**Results for gallium vacancies: outward shift of the neighbours and maximum shift of a host atom**

The following table gives the outward shift of the neighbours and maximum shift of a host atom for 9 gallium vacancies. The values are results of PET-OMat-S+D3(BJ) calculations run in UPET.

| crystal | crystal structure | defect | mean outward shift of neighbours (Å) | max. shift of a host atom (Å) |
|---|---|---|---|---|
| GaInN2 | P3m1 | Ga vacancy, −1% biaxial strain in the (0001) plane, cell of 35 atoms | 0.3 | 0.358 |
| MgAlGaO4 | Imma | Ga vacancy, cell of 27 atoms | 0.2 | 0.176 |
| Ga2SeS | P3m1 | Ga vacancy (site 8 of 8), cell of 47 atoms | 0.1 | 1.199 |
| Sc2GaN3 | P-3m1 | Ga vacancy, cell of 23 atoms | 0.1 | 0.096 |
| GaInP2 | P3m1 | Ga vacancy, cell of 35 atoms | −0.2 | 0.518 |
| GaP | wurtzite | Ga vacancy, −1.5% biaxial strain in the (0001) plane, cell of 35 atoms | −0.2 | 0.247 |
| GaAlAs2 | R3m | Ga vacancy, cell of 27 atoms | −0.3 | 0.265 |
| Al2Ga3SbAs4 | Imm2 | Ga vacancy (site 1 of 3), cell of 29 atoms | −0.3 | 0.300 |
| Ga6TeSe5 | Cm | Ga vacancy (site 6 of 6), cell of 35 atoms | −0.3 | 1.159 |

Comparing the columns for maximum shift of a host atom and outward shift of the neighbours reveals no consistent trend. The largest maximum shift of a host atom in the table belongs to the Ga vacancy in Ga2SeS (1.199 Å), whereas the smallest maximum shift of a host atom is found for the Ga vacancy in Sc2GaN3 (0.096 Å).